## Films with (11-20) faces that contain nitrogen: computed ionisation energy, band gap and electron affinity

This memo covers 8 films with (11-20) faces that contain nitrogen. For each one the table gives ionisation energy, band gap and electron affinity, as calculated with HSE06@PBE in GPAW. The geometries were taken as relaxed with LDA, a different method from the one used for these results.

```
crystal             crystal structure                   film  ionisation energy (eV)  band gap (eV)  electron affinity (eV)
BN(11-20)                    wurtzite                  6.4 Å                   7.285            5.0                    2.25
GaInN2(11-20)                    P3m1                  5.0 Å                   6.052            1.7                    4.39
Y2Ga5In3N10(11-20)                  –  8 Å, Y at the surface                   4.416            2.3                    2.12
Zr2SN2(11-20)                P6_3/mmc                  7.1 Å                   6.222            2.7                    3.53
SrHfN2(11-20)                    R-3m                  6.6 Å                   3.366            1.9                    1.47
GaAlN2(11-20)                    P3m1                  9.4 Å                   6.654            3.7                    2.94
ZnSiN2(11-20)                     R3m                  9.1 Å                   6.299            2.6                    3.72
NaCNO(11-20)                      R3m                  6.9 Å                   7.178            5.9                    1.25
```

Sorting by band gap mostly sorts by ionisation energy as well: crystals with a larger band gap generally show a higher ionisation energy. Compare Y2Ga5In3N10(11-20) with GaInN2(11-20): Y2Ga5In3N10(11-20) has the larger band gap, 2.3 eV against 1.7 eV, and still its ionisation energy is lower, 4.416 eV against 6.052 eV. The band gap is largest for NaCNO(11-20), at 5.9 eV, and smallest for GaInN2(11-20), at 1.7 eV.